Table of mean nearest-neighbour distance and surface energy: films with (11-20) faces that contain cobalt

The table below gives the mean nearest-neighbour distance and surface energy of 10 films with (11-20) faces that contain cobalt. All values were calculated with CHGNet 0.3.0 in the chgnet package.

```
crystal	crystal structure	film	mean nearest-neighbour distance (Å)	surface energy (J/m²)
CoPd(11-20)	R-3m	6.7 Å	2.502	1.3
CoPdO2(11-20)	R-3m	8.6 Å	1.922	0.6
LiCoO2(11-20)	R-3m	7.1 Å	1.918	0.8
FeCo3(11-20)	P-6m2	6.1 Å	2.418	1.7
Al2Co(11-20)	CdI2 type	6.9 Å	2.347	1.3
CoRh(11-20)	R-3m	4.0 Å	2.459	1.9
AlCo(11-20)	R-3m	8.1 Å	2.403	1.7
CoPt(11-20)	R-3m	5.3 Å	2.484	1.4
CoAg(11-20)	WC type	6.8 Å	2.483	0.7
CoNiPt(11-20)	P3m1	3.9 Å	2.435	1.6
```

The largest mean nearest-neighbour distance in the table belongs to CoPd(11-20), at 2.502 Å. The smallest belongs to LiCoO2(11-20), at 1.918 Å. Knowing the mean nearest-neighbour distance of a crystal in this table tells little about its surface energy. CoPd(11-20) and CoAg(11-20) have nearly the same mean nearest-neighbour distance (2.502 Å and 2.483 Å) but clearly different surface energy (1.3 J/m² and 0.7 J/m²).